We calculate the elastic constant C11, elastic constant C12, elastic constant C13 and maximum zone-centre phonon frequency without LO shift of 7 crystals of space group R3m that contain antimony with PBE, using VASP, and collect the values in the table below.

| crystal | C11 (GPa) | C12 (GPa) | C13 (GPa) | max. phonon at Γ, no LO shift (cm⁻¹) |
|---|---|---|---|---|
| GaBSbP | 175.95 | 39.72 | 29 | 671.93 |
| Al4SbAs2P | 120.20 | 38.38 | 32 | 422.55 |
| ScAlSb2 | 60.40 | 29.40 | 32 | 284.79 |
| Al3In2SbAs4 | 100.58 | 33.92 | 29 | 358.81 |
| Ga2In3Sb2As3 | 81.06 | 29.68 | 24 | 237.55 |
| Bi3Sb5 | 81.69 | 23.53 | 20 | 140.93 |
| In5SbAsP3 | 72.05 | 51.00 | 28 | 303.32 |

Where the elastic constant C12 is higher, the maximum zone-centre phonon frequency without LO shift is mostly higher too. Counter to this tendency, the maximum zone-centre phonon frequency without LO shift of In5SbAsP3 (303.32 cm⁻¹) is lower than that of Al4SbAs2P (422.55 cm⁻¹), even though the elastic constant C12 of In5SbAsP3 is higher (51.00 GPa vs 38.38 GPa). For the 3 crystals that contain phosphorus, the mean elastic constant C12 comes to 43.03 GPa. The remaining crystals average 29.13 GPa.